# Calculated outward shift of the neighbours, maximum shift of a host atom and defect formation energy for tin vacancies

The outward shift of the neighbours, maximum shift of a host atom and defect formation energy tabulated here were calculated for 9 tin vacancies. The calculations used r2SCAN and were run in the unnamed code.

```
crystal     crystal structure                                                      defect  mean outward shift of neighbours (Å)  max. shift of a host atom (Å)  defect formation energy (eV)
TiPtSn           half-Heusler                                Sn vacancy, cell of 23 atoms                                   0.0                           0.03                           4.4
Cd2SnO4                  Pbam                                Sn vacancy, cell of 27 atoms                                   0.2                           0.24                          11.4
AgSnBi                   R-3m                                Sn vacancy, cell of 23 atoms                                  -0.2                           0.31                           1.3
Si3Sn9O16                C222                  Sn vacancy (site 2 of 3), cell of 27 atoms                                   0.1                           0.35                           3.2
Os3Sn15O14                 Cm                 Sn vacancy (site 5 of 11), cell of 31 atoms                                   0.2                           0.44                           4.9
SiGe7Sn2                   Cm        Sn vacancy (next to 3 Ge and 1 Si), cell of 29 atoms                                  -0.3                           0.51                           2.9
ScAgSn                  P-62m        Sn vacancy (next to 6 Ag and 3 Sc), cell of 26 atoms                                  -0.3                           0.56                           1.6
Cd2GeSnO6                  R3                                Sn vacancy, cell of 39 atoms                                   0.1                           0.86                          10.4
Si5GeSn2                   Cm  Sn vacancy (next to 1 Ge, 2 Si and 1 Sn), cell of 31 atoms                                  -0.5                           1.19                           2.3
```

The highest defect formation energy in the table belongs to the Sn vacancy in Cd2SnO4 (11.4 eV). The lowest defect formation energy belongs to the Sn vacancy in AgSnBi (1.3 eV). The defect formation energy and the outward shift of the neighbours broadly rise together: entries whose defect formation energy is higher mostly have an outward shift of the neighbours that is larger too. One departure from the trend involves the Sn vacancy in Si5GeSn2 and the Sn vacancy in AgSnBi. The defect formation energy is 2.3 eV for the Sn vacancy in Si5GeSn2 and 1.3 eV for the Sn vacancy in AgSnBi, whereas the outward shift of the neighbours is -0.5 Å and -0.2 Å respectively, so the outward shift of the neighbours of the Sn vacancy in Si5GeSn2 is smaller despite its higher defect formation energy. If the table is divided according to whether the crystals contain oxygen, the 4 that do have a mean defect formation energy of 7.5 eV and the rest 2.5 eV.

The defects considered carry no charge. Their energies assume that atoms are exchanged with the pure elements.